## Computed outward shift of the neighbours, maximum shift of a host atom, gap between filled and empty levels and defect formation energy of point defects in crystals that contain gallium

For 13 point defects in crystals that contain gallium we computed the outward shift of the neighbours, maximum shift of a host atom, gap between filled and empty levels and defect formation energy at the PBE+D3(BJ) level in GPAW 26.7.0. The results are given in the following table.

| crystal | crystal structure | defect | mean outward shift of neighbours (Å) | max. shift of a host atom (Å) | gap between filled and empty levels (eV) | defect formation energy (eV) |
|---|---|---|---|---|---|---|
| GaIn3Se2S2 | P3m1 | In vacancy (next to 1 In and 3 Se), cell of 31 atoms | -0.8 | 1.233 | 0.0 | 2.78 |
| Ga4Te2SeS | P3m1 | Ga vacancy (site 4 of 4), cell of 31 atoms | -0.6 | 1.213 | 0.0 | 1.84 |
| Ga8Te3Se3S2 | P3m1 | Se vacancy (site 2 of 3), cell of 47 atoms | -0.3 | 0.326 | 0.2 | 3.06 |
| Ga5InTe6 | Cm | Ga vacancy (site 5 of 5), cell of 35 atoms | -0.3 | 0.752 | 0.0 | 2.13 |
| Ga2TeSe | P3m1 | Se vacancy (site 3 of 4), cell of 47 atoms | -0.2 | 0.495 | 0.2 | 3.11 |
| Ga3InS4 | P3m1 | S vacancy (site 3 of 4), cell of 31 atoms | -0.2 | 0.180 | 0.5 | 3.23 |
| Ga8Se5S3 | Cm | Se vacancy (site 1 of 5), cell of 31 atoms | -0.1 | 0.451 | 0.3 | 2.88 |
| Ga4Te3S | P3m1 | S-on-Te antisite (site 2 of 3), cell of 32 atoms | -0.1 | 0.100 | 0.3 | -0.74 |
| Ga3InSe3S | P3m1 | S-on-Se antisite (site 1 of 3), cell of 32 atoms | 0.0 | 0.035 | 0.8 | -0.27 |
| Ga3InTe4 | P3m1 | In-on-Ga antisite (site 2 of 3), cell of 32 atoms | 0.1 | 0.166 | 0.2 | 0.14 |
| Ga2In2TeSe3 | P3m1 | In-on-Ga antisite (next to 1 In and 3 Se), cell of 32 atoms | 0.1 | 0.161 | 0.3 | 0.03 |
| Ga3InSe2S2 | P3m1 | S-on-In antisite, cell of 32 atoms | 0.1 | 0.986 | 0.3 | 2.27 |
| Ga3InTeSe3 | P3m1 | Te-on-Ga antisite (site 2 of 3), +2% biaxial strain in the (0001) plane, cell of 32 atoms | 0.3 | 0.974 | 0.0 | 2.21 |

- Broadly speaking, the crystals whose gap between filled and empty levels is larger are the ones whose maximum shift of a host atom is smaller.
- The trend does not hold for the S-on-In antisite in Ga3InSe2S2 and the Se vacancy in Ga8Te3Se3S2. The gap between filled and empty levels is 0.3 eV for the S-on-In antisite in Ga3InSe2S2 and 0.2 eV for the Se vacancy in Ga8Te3Se3S2, while the maximum shift of a host atom is 0.986 Å for the S-on-In antisite in Ga3InSe2S2, which is larger than the 0.326 Å of the Se vacancy in Ga8Te3Se3S2.
- The largest maximum shift of a host atom in the table belongs to the In vacancy in GaIn3Se2S2 (1.233 Å), and the smallest to the S-on-Se antisite in Ga3InSe3S (0.035 Å).

For the defects, we take the neutral charge state and measure energies against the pure elements as the source and sink of atoms.